## Lattice parameter a and density of crystals of space group P-3m1 that contain oxygen

This table gives calculated values of the lattice parameter a and density for 6 crystals of space group P-3m1 that contain oxygen. All calculations were carried out with HSE06+D3 in VASP.

| crystal | a (Å) | density (g/cm³) |
|---|---|---|
| TiP2O6F2 | 5.2170 | 2.9 |
| TiN2O6F2 | 4.8526 | 2.9 |
| TiAs2O6F2 | 5.4659 | 3.5 |
| ZrMo2O8 | 5.8642 | 3.8 |
| ZrW2O8 | 5.8816 | 5.3 |
| HfW2O8 | 5.8449 | 6.1 |

There is a general tendency for the density to rise with the lattice parameter a: a larger lattice parameter a mostly goes with a higher density. Compare ZrMo2O8 with HfW2O8: ZrMo2O8 has the larger lattice parameter a (5.8642 Å against 5.8449 Å) but the lower density (3.8 g/cm³ against 6.1 g/cm³). The series TiN2O6F2 4.8526 Å, TiP2O6F2 5.2170 Å, TiAs2O6F2 5.4659 Å differs in one element only, taken successively down its group. Along it, the lattice parameter a rises each time. With a lattice parameter a of 5.8642 Å, ZrMo2O8 is very close to HfW2O8 (5.8449 Å), but the density differs markedly between the two (3.8 g/cm³ against 6.1 g/cm³).